Here we give the net spin moments per atom of 9 crystals that contain manganese. The values come from PW91 calculations in GPAW 26.7.0. The crystal structures were relaxed beforehand with PBEsol. Note one point about the mean atomic mass. It is taken from the formula, not calculated.

```
crystal,mean atomic mass (u),net moment per atom (μB)
CaMn2Se4 (spinel),66.55,1.142
MnNi3 (Cu3Au type),57.75,1.116
MnNi2Sn (Heusler),72.76,0.989
MnWO4 (P2/c),50.46,0.833
MnW (Cmmm),119.39,0.606
La2MnNiS6 (Fm-3m),58.38,0.343
MnCrO4 (Cmmm),28.49,0.156
MnCdTe2 (Cm),105.64,0.000
Na4Mn4As3P (P4mm),47.29,0.000
```

For these crystals, the mean atomic mass and the net spin moment per atom do not seem to be related. MnNi3 and La2MnNiS6 are close in mean atomic mass, with 57.75 u and 58.38 u. In net spin moment per atom they are far apart, at 1.116 μB and 0.343 μB.